Calculated formation energy, density and mean nearest-neighbour distance for 14 crystals of four elements (PBEsol, GPAW). The mean atomic mass needs no calculation beyond the formula.

| crystal | structure | mean atomic mass (u) | formation energy (eV/atom) | density (g/cm³) | mean nearest-neighbour distance (Å) |
|---|---|---|---|---|---|
| Cd2Sn2TeS3 | P3m1 | 85.8 | −0.36 | 4.953 | 2.651 |
| Mg2GeSnO6 | C2/m | 33.6 | −2.07 | 5.552 | 1.987 |
| Mn3Al6CoCu2 | P4/mmm | 42.7 | −0.30 | 5.665 | 2.529 |
| Ba2NiWS6 | Fm-3m | 71.0 | −1.03 | 5.687 | 2.528 |
| ScIn2Cu3O6 | C2/m | 46.8 | −1.55 | 5.821 | 1.915 |
| RbInCu2O4 | Amm2 | 48.9 | −0.72 | 5.939 | 1.994 |
| GePbB2O6 | R-3 | 39.7 | −2.01 | 5.982 | 1.550 |
| HfZnCu2Se4 | I-42m | 85.9 | −0.57 | 6.345 | 2.423 |
| ScNbInC | P-6m2 | 66.2 | −0.62 | 6.731 | 2.418 |
| TiNbVN3 | P3m1 | 39.0 | −1.40 | 6.851 | 2.096 |
| ZrAl2PbO6 | I-42m | 44.8 | −2.62 | 7.201 | 1.997 |
| La2Al3Ga3Pd4 | P6/mmm | 82.8 | −0.83 | 7.583 | 2.707 |
| Hg2Sn2Te3S | Pmmm | 131.7 | −0.21 | 8.056 | 2.918 |
| TaNiSiGe | Pm | 85.1 | −0.32 | 9.851 | 2.427 |

Hg2Sn2Te3S has the largest mean nearest-neighbour distance, at 2.918 Å. GePbB2O6 has the smallest, at 1.550 Å. On the whole, crystals with a larger mean nearest-neighbour distance also have a higher formation energy, though not without exception. La2Al3Ga3Pd4 goes against this: its mean nearest-neighbour distance is larger than that of TaNiSiGe (2.707 Å against 2.427 Å), yet its formation energy of −0.83 eV/atom is lower than the −0.32 eV/atom of TaNiSiGe. For Mg2GeSnO6 and RbInCu2O4 the mean nearest-neighbour distance is almost equal (1.987 Å, 1.994 Å), while the formation energy is −2.07 eV/atom for the first and −0.72 eV/atom for the second.